### Computed change in volume per atom and maximum gap near the Fermi level for point defects in crystals that contain sulfur

For 9 point defects in crystals that contain sulfur, the change in volume per atom and maximum gap near the Fermi level were calculated with r2SCAN using VASP 6.6.1, and the results are given in the following table.

```
crystal	crystal structure	defect	change in volume (%)	max. gap near the Fermi level (eV)
HfSnS4	Imma	Sb-doped, cell of 24 atoms	11.1	0.848
ZnS	P6_3mc	25% In	10.5	0.820
SiS2	P2_1/c	Bi-doped, cell of 36 atoms	3.9	1.959
CuCSN	R3m	Mn-doped, cell of 32 atoms	1.0	1.583
ZnCd3Se2S2	Pmm2	12.5% As	0.6	1.103
SrCa4S5	R-3m	Br-doped, cell of 30 atoms	0.5	2.851
Mg6TeSe3S2	P3m1	Br-doped, cell of 48 atoms	0.4	1.949
PtS	P4_2/mmc	25% P	0.1	0.825
Pb3Se2S	I4/mmm	As-doped, cell of 30 atoms	-0.9	0.506
```

Of the crystals in the table, Sb-doped HfSnS4 had the largest change in volume per atom, at 11.1 %, and As-doped Pb3Se2S the smallest, at -0.9 %. Across these crystals, the maximum gap near the Fermi level varied without any evident pattern with respect to the change in volume per atom. For the 3 crystals in the table that contain selenium, the change in volume per atom averaged 0.0 %. The remaining crystals averaged 4.5 %.